## Current results on volume per atom and density for crystals that contain carbon

This report covers 9 crystals that contain carbon. For each of them I calculated the volume per atom and density with PBEsol in VASP 6.6.1, and the table gives the values.

\begin{tabular}{lrrr}
\hline
crystal & structure & volume per atom (Å³) & density (g/cm³) \\
\hline
CsRbB2C14 & Imm2 & 14.183 & 2.655 \\
Si6SnC5 & Pmm2 & 12.085 & 3.976 \\
Si3Ge4C3 & R3m & 15.809 & 4.315 \\
Zr2Al4C5 & R-3m & 11.900 & 4.445 \\
ScZrBC2 & Cmcm & 11.597 & 4.897 \\
TiAl2Mo3C2 & P3m1 & 13.108 & 6.551 \\
NiCuBC & Amm2 & 8.327 & 7.231 \\
ErTiC4 & Pmmm & 9.237 & 7.885 \\
NbWCN & P3m1 & 10.532 & 11.934 \\
\hline
\end{tabular}

I see a general tendency for a larger volume per atom to go with a lower density. I note an exception in TiAl2Mo3C2 compared with Zr2Al4C5: its volume per atom is larger (13.108 Å³ versus 11.900 Å³), while its density is higher (6.551 g/cm³ versus 4.445 g/cm³). TiAl2Mo3C2 is denser than Zr2Al4C5 even though it has the larger volume per atom. The reason is that its atoms are heavier on average: 52 u against 32 u. Since density is the mean atomic mass divided by the volume per atom, this accounts for the difference. The density ranges from 2.655 g/cm³ for CsRbB2C14 to 11.934 g/cm³ for NbWCN.